## Computed values of volume per atom, lattice parameter b and lattice parameter c for crystals of space group Pnma that contain nickel

For 7 crystals of space group Pnma that contain nickel, the volume per atom, lattice parameter b and lattice parameter c were calculated with PBE using CP2K. The results are collected in the following table. Unlike the other columns, the mean atomic mass is not obtained from the calculations but from the composition.

\begin{tabular}{lrrrr}
\hline
crystal & volume per atom (Å³) & b (Å) & mean atomic mass (u) & c (Å) \\
\hline
YNi & 20.3 & 4.123 & 73.80 & 5.49 \\
NiGe & 14.0 & 3.513 & 65.66 & 5.89 \\
TiNiGe & 14.1 & 3.762 & 59.73 & 7.18 \\
CoNiSi & 10.9 & 3.680 & 48.57 & 7.06 \\
TiNiSi & 13.3 & 3.668 & 44.88 & 7.03 \\
NiSi & 12.2 & 3.387 & 43.39 & 5.60 \\
AlNi & 12.3 & 4.152 & 42.84 & 5.02 \\
\hline
\end{tabular}

The volume per atom ranges from 10.9 Å³ for CoNiSi to 20.3 Å³ for YNi. A larger volume per atom generally goes together with a higher mean atomic mass in this table. The tendency does not hold for AlNi and CoNiSi. Although the volume per atom of AlNi is larger (12.3 Å³, compared with 10.9 Å³), its mean atomic mass of 42.84 u is lower than the 48.57 u of CoNiSi. It is known that volumes from PBE tend to be somewhat too large, which makes the densities somewhat too low.